## Density of states near the Fermi level and defect formation energy: calculated values for point defects in crystals that contain boron

For 14 point defects in crystals that contain boron, the density of states near the Fermi level and defect formation energy were calculated with PBEsol in the unnamed code. The results are listed in the table below.

| crystal | crystal structure | defect | DOS within 0.4 eV of the Fermi level (states/eV per atom) | defect formation energy (eV) |
|---|---|---|---|---|
| NiB | Cmcm | B vacancy, cell of 23 atoms | 0.350 | 0.3 |
| Fe2MoB4 | Immm | B vacancy (5-fold site), cell of 34 atoms | 0.574 | 0.9 |
| Ga2InB2Sb5 | R3m | Cu interstitial, cell of 31 atoms | 0.214 | 1.2 |
| ThRu2B2 | Fddd | B interstitial, cell of 31 atoms | 0.406 | 1.5 |
| Ta3B4 | Immm | B vacancy (9-fold site), cell of 34 atoms | 0.247 | 1.7 |
| In4BSb3As2 | R3m | In-on-As antisite (site 2 of 2), cell of 30 atoms | 0.246 | 1.8 |
| MnCoB2 | I-4m2 | B vacancy (site 2 of 2), cell of 31 atoms | 0.742 | 2.0 |
| HfB2 | P6/mmm | Hf vacancy, cell of 53 atoms | 0.120 | 2.4 |
| MoB4 | Immm | B vacancy, cell of 39 atoms | 0.186 | 2.5 |
| Nb5Ge3B | P6_3/mcm | Nb vacancy (17-fold site), cell of 35 atoms | 0.463 | 2.9 |
| ThTiB4 | Cmmm | B vacancy (site 1 of 3), cell of 23 atoms | 0.388 | 3.1 |
| MgAl3B8 | Pmmm | C interstitial, cell of 49 atoms | 0.107 | 3.4 |
| Lu2AlGaB8 | Amm2 | Ga-on-B antisite (site 2 of 5), cell of 24 atoms | 0.145 | 3.9 |
| ThRu3B2 | P6/mmm | Ru-on-B antisite, cell of 36 atoms | 0.642 | 4.2 |

The defect formation energy is highest for the Ru-on-B antisite in ThRu3B2 (4.2 eV) and lowest for the B vacancy in NiB (0.3 eV). Knowing the density of states near the Fermi level of a crystal in this table does not allow a useful estimate of its defect formation energy.